Here you find 10 crystals of space group P-6m2 that contain oxygen, each with its elastic constant C12 and density. These numbers come from MACE-MPA-0+D3(BJ) calculations run in MACE 0.3.16.

\begin{tabular}{lrr}
\hline
crystal & C12 (GPa) & density (g/cm³) \\
\hline
Lu2ScGaO6 & 135 & 7.48 \\
LuSc2AlO6 & 167 & 5.40 \\
Y2GaInO6 & 119 & 5.63 \\
Lu2YGaO6 & 142 & 7.50 \\
ScAlAg2O4 & 84 & 5.83 \\
AlGaIn2O6 & 144 & 6.14 \\
ScAlBi2O6 & 122 & 7.10 \\
Hf2SO & 64 & 12.08 \\
MgSc2SiO6 & 189 & 3.70 \\
ScAlIn2O6 & 150 & 5.48 \\
\hline
\end{tabular}

Hf2SO has the highest density of all entries (12.08 g/cm³), while MgSc2SiO6 has the lowest (3.70 g/cm³). On the whole, a higher density tends to come with a lower elastic constant C12. Lu2YGaO6 and ScAlAg2O4 go against this tendency. With a density of 7.50 g/cm³, Lu2YGaO6 is above ScAlAg2O4 (5.83 g/cm³), while the elastic constant C12 of Lu2YGaO6, 142 GPa, is higher than that of ScAlAg2O4, 84 GPa. Compare Lu2ScGaO6 with Y2GaInO6 as well: with 7.48 g/cm³ against 5.63 g/cm³, Lu2ScGaO6 has the higher density, but with 135 GPa against 119 GPa, its elastic constant C12 is higher. Among the entries, 6 crystals contain scandium. Their density averages 5.83 g/cm³, and that of the other crystals 7.84 g/cm³. Bear in mind that some of these crystals exist only on paper, and calculations like these don't show which ones can be made.